Table of maximum atomic spin moments for crystals of space group P3m1 that contain palladium

Listed here are maximum atomic spin moments for 7 crystals of space group P3m1 that contain palladium. They were obtained from calculations with GPAW 26.7.0 at the LDA level. All calculations used geometries relaxed beforehand with PBEsol. The mean atomic mass requires no calculation beyond the formula of each crystal.

```
crystal       max. spin moment of an atom (μB)  mean atomic mass (u)
NiAuPd2                                   0.74                117.13
Fe2PdPt                                   2.72                103.30
Co2Ag5Pd2Sn3                              1.63                102.18
CoNiPd2                                   1.86                 82.62
FeCo3Pd2                                  2.74                 74.25
Fe2NiPd                                   2.60                 69.20
Co6Pd2SiGe3                               0.00                 67.70
```

FeCo3Pd2 has the largest maximum atomic spin moment in this set (2.74 μB). The smallest value is that of Co6Pd2SiGe3 (0.00 μB). No clear relation between the mean atomic mass and the maximum atomic spin moment is apparent in this table. Averaged over the 3 crystals that contain iron, the maximum atomic spin moment is 2.69 μB, against 1.06 μB for the remaining crystals.